## Table of layer spacing, energy above the bulk and band gap for sheets that contain selenium

Here are layer spacing, energy above the bulk and band gap for 9 sheets that contain selenium. The calculations used r2SCAN+D3(BJ) and were carried out in VASP 6.6.1.

| crystal | form | layer spacing (Å) | energy above the bulk (J/m²) | band gap (eV) |
|---|---|---|---|---|
| Ga3In3Te2Se4 | 2 layers | 8.57 | 0.25 | 1.41 |
| Ga2In2Se3S | 2 layers | 8.20 | 0.27 | 1.59 |
| Ga4SeS3 | 3 layers | 7.82 | 0.28 | 2.12 |
| CdPSe3 | 2 layers | 6.77 | 0.29 | 1.75 |
| ZrHfSe3S | 2 layers | 6.15 | 0.35 | 0.81 |
| MoSe2 | 5 layers | 6.53 | 0.46 | 1.06 |
| MoSeS | 5 layers | 6.35 | 0.46 | 0.32 |
| WMoTe2Se2 | 3 layers | 6.79 | 0.47 | 0.00 |
| VSe2 | 2 layers | 6.19 | 0.48 | 0.00 |

The energy above the bulk ranges from 0.25 J/m² for Ga3In3Te2Se4 to 0.48 J/m² for VSe2. A higher energy above the bulk tends to go with a smaller band gap. Compare Ga4SeS3 with Ga3In3Te2Se4. The energy above the bulk of Ga4SeS3, 0.28 J/m², is higher than the 0.25 J/m² of Ga3In3Te2Se4. The band gap of Ga4SeS3, 2.12 eV, is larger than the 1.41 eV of Ga3In3Te2Se4. This goes against the tendency. For the 3 crystals that contain gallium, the energy above the bulk averages 0.27 J/m². For all others it averages 0.42 J/m².